This entry collects densities of states near the Fermi level of 9 crystals of space group P3m1 that contain selenium. We calculated everything with SCAN, using VASP. Before these calculations, all structures had been relaxed with PBE+D3(BJ). For the mean atomic mass, the formula is all we need, so it isn't a result of the calculations.

```
crystal    mean atomic mass (u)  DOS within 0.2 eV of the Fermi level (states/eV per atom)
TiReSeS3                   68.2                                                      0.588
TaMoSe2S2                  83.2                                                      0.416
ReMoSe2S2                  84.0                                                      0.438
NiTeSe                     88.4                                                      0.447
TaReSe2S2                  98.2                                                      0.707
ReWSe2S2                   98.7                                                      0.448
TaWSe3S                   105.6                                                      0.426
TaReTeSe3                 121.9                                                      0.777
PtTeSe                    133.9                                                      0.286
```

Knowing the density of states near the Fermi level here doesn't tell you much about the mean atomic mass. Of all crystals in the table, TaReTeSe3 has the highest density of states near the Fermi level (0.777 states/eV per atom) and PtTeSe the lowest density of states near the Fermi level (0.286 states/eV per atom).